### Crystals of space group P4mm that contain chlorine, calculated Young's modulus, lattice parameter c and formation energy

The table below lists Young's modulus, lattice parameter c and formation energy for 6 crystals of space group P4mm that contain chlorine, calculated with PET-MAD-S 1.6 in UPET.

| crystal | Young's modulus (GPa) | c (Å) | formation energy (eV/atom) |
|---|---|---|---|
| La2AsClF2 | 80.7 | 6.94 | -3.1795 |
| CsSrBrCl2 | 21.2 | 6.05 | -2.5578 |
| Th2BrN2Cl | 99.9 | 7.47 | -2.3899 |
| Pb2BrClF2 | 49.1 | 7.53 | -1.9967 |
| Zr2Ge2PCl | 167.0 | 8.12 | -0.9914 |
| NaSr2SiCl | 26.3 | 5.77 | -0.8776 |

Crystals with a higher Young's modulus mostly have a larger lattice parameter c as well. The tendency does not hold for La2AsClF2 and Pb2BrClF2. With Young's modulus values of 80.7 GPa and 49.1 GPa, the lattice parameter c of La2AsClF2 is smaller: 6.94 Å against 7.53 Å. Zr2Ge2PCl has the highest Young's modulus, 167.0 GPa, and CsSrBrCl2 the lowest, 21.2 GPa.